### Computed shear modulus, density and Poisson's ratio of crystals that contain molybdenum

Below are 14 crystals that contain molybdenum. Their shear modulus, density and Poisson's ratio come from calculations with GFN1-xTB, run in tblite. Keep in mind that the mean atomic mass is fixed by the formula. It is not an outcome of the calculations.

| crystal | shear modulus (GPa) | density (g/cm³) | mean atomic mass (u) | Poisson's ratio |
|---|---|---|---|---|
| NbWMo2Se8 (Pmm2) | 26 | 8.046 | 92 | 0.2798 |
| MoSe3 (Cmcm) | 18 | 5.914 | 83 | 0.3036 |
| NbMo2S6 (Cm) | 23 | 5.209 | 53 | 0.3030 |
| TaW2MoS8 (P3m1) | 27 | 7.282 | 75 | 0.3022 |
| NbWMoS6 (P1) | 26 | 6.239 | 63 | 0.2883 |
| TiMoS4 (Pm) | 18 | 4.323 | 45 | 0.3366 |
| WMoSeS3 (P3m1) | 31 | 7.101 | 76 | 0.2734 |
| WMoSe3S (P3m1) | 32 | 8.110 | 91 | 0.2489 |
| TaW12Mo (P-1) | 145 | 17.508 | 177 | 0.2871 |
| Nb2Mo2Se3S3 (Pm) | 40 | 6.512 | 71 | 0.2461 |
| Mo6SbSe8 (R-3) | 29 | 6.984 | 89 | 0.2872 |
| NbMo3Se8 (Pmm2) | 21 | 7.287 | 84 | 0.3065 |
| Ti5MoC6 (C2/m) | 137 | 5.730 | 34 | 0.2707 |
| WMoSe4 (P-6m2) | 30 | 8.520 | 99 | 0.2494 |

Sorting the rows by shear modulus reveals a pattern. Crystals whose shear modulus is higher tend to have a Poisson's ratio that is lower, though not in every case. TaW12Mo and WMoSe4 go against this tendency. TaW12Mo has the higher shear modulus of the two (145 GPa and 30 GPa), but its Poisson's ratio of 0.2871 is higher than that of WMoSe4, which is 0.2494. Mo6SbSe8 and NbWMo2Se8 also go against the tendency. With 29 GPa, the shear modulus of Mo6SbSe8 is higher than the 26 GPa of NbWMo2Se8. Its Poisson's ratio, however, is higher, at 0.2872 compared with 0.2798.